Crystals with the cubic Laves structure: calculated Debye temperature, lattice parameter a, longitudinal speed of sound and Young's modulus

For 13 crystals with the cubic Laves structure, the Debye temperature, lattice parameter a, longitudinal speed of sound and Young's modulus were calculated with PBEsol in the unnamed code. The results are given in the following table.

```
crystal  elastic Debye temperature (K)   a (Å)  longitudinal speed of sound (km/s)  Young's modulus (GPa)
ThRu2                           135.58  7.5695                                3.98                     43
ThOs2                           170.94  7.6375                                3.87                     94
ThMg2                           203.89  8.4609                                3.59                     53
ThPt2                           257.70  7.7343                                4.07                    203
ThRh2                           262.58  7.5515                                4.38                    155
TaV2                            266.80  7.0504                                4.97                    113
BaAl2                           316.53  8.3920                                4.62                     81
ScIr2                           362.28  7.3241                                5.16                    289
SrAl2                           395.04  8.1906                                5.54                     95
V2W                             411.67  6.9216                                5.80                    266
ScFe2                           468.69  6.8409                                6.24                    189
ZrCo2                           474.90  6.8026                                6.23                    259
NbCo2                           532.65  6.6454                                6.75                    335
```

The lattice parameter a ranges from 6.6454 Å for NbCo2 to 8.4609 Å for ThMg2. The longitudinal speed of sound tends to decrease as the lattice parameter a increases. Crystals whose lattice parameter a is larger mostly show a lower longitudinal speed of sound. One exception is SrAl2, compared with ThRh2. Although the lattice parameter a of SrAl2 is larger (8.1906 Å against 7.5515 Å), its longitudinal speed of sound (5.54 km/s) is higher than that of ThRh2 (4.38 km/s). Another case of this kind is found in BaAl2 and ThRu2. The lattice parameter a of BaAl2, 8.3920 Å, is larger than that of ThRu2, 7.5695 Å. Nevertheless, the longitudinal speed of sound of BaAl2 (4.62 km/s) is higher than that of ThRu2 (3.98 km/s).